**Table of volume per atom and maximum atomic spin moment for crystals that contain zinc**

We calculated the volume per atom and maximum atomic spin moment of 9 crystals that contain zinc with PBE+U, using VASP 6.6.1, and the results are given below.

| crystal | volume per atom (Å³) | max. spin moment of an atom (μB) |
|---|---|---|
| CsZn3NiF9 (P-6c2) | 19.1 | 1.84 |
| GdZn10Cd (Imma) | 16.8 | 6.95 |
| K2MnZnF7 (Imma) | 15.2 | 3.83 |
| Sr6V2ZnO12 (C2/m) | 13.9 | 0.00 |
| Sr2MnZn2F10 (C2/m) | 13.7 | 4.67 |
| MgZn8NiO10 (Cm) | 12.3 | 1.81 |
| VZn2O4 (Imma) | 11.1 | 1.01 |
| Ti2Zn2Cr2O9 (P-3c1) | 10.5 | 2.91 |
| Li4ZnCr3O8 (R-3m) | 9.2 | 2.84 |

We saw no clear link between the volume per atom and the maximum atomic spin moment of these crystals. A close match in volume per atom between Sr6V2ZnO12 and Sr2MnZn2F10, 13.9 Å³ and 13.7 Å³, did not carry over to the maximum atomic spin moment, which was 0.00 μB and 4.67 μB.